This brief covers 10 crystals of two elements. Their density and volume per atom were calculated with PBE, run in VASP 6.6.1. Unlike the other columns, the mean atomic mass comes from the formula alone.

| crystal | density (g/cm³) | volume per atom (Å³) | mean atomic mass (u) |
|---|---|---|---|
| Hg2Te3 (P-3m1) | 8.76 | 29.73 | 157 |
| MoSb (P2_13) | 9.59 | 18.85 | 109 |
| Sb4P (I4/mmm) | 6.40 | 26.88 | 104 |
| Ge2Sn (C2) | 6.48 | 22.56 | 88 |
| KBr (Pmmn) | 2.60 | 37.97 | 60 |
| LiAg (CsCl type) | 5.87 | 16.25 | 57 |
| RuB3 (Pm-3n) | 6.74 | 8.22 | 33 |
| H2Se (antifluorite) | 4.58 | 9.78 | 27 |
| Be3S5 (I-4m2) | 2.24 | 17.38 | 23 |
| LiBe4 (Im-3m) | 1.21 | 11.79 | 9 |

Where the volume per atom is larger, the mean atomic mass is mostly higher too. KBr and MoSb run against this: KBr has the larger volume per atom (37.97 Å³ against 18.85 Å³), yet its mean atomic mass is lower, 60 u against 109 u. The volume per atom of KBr is the largest in the table, at 37.97 Å³, and that of RuB3 the smallest, at 8.22 Å³.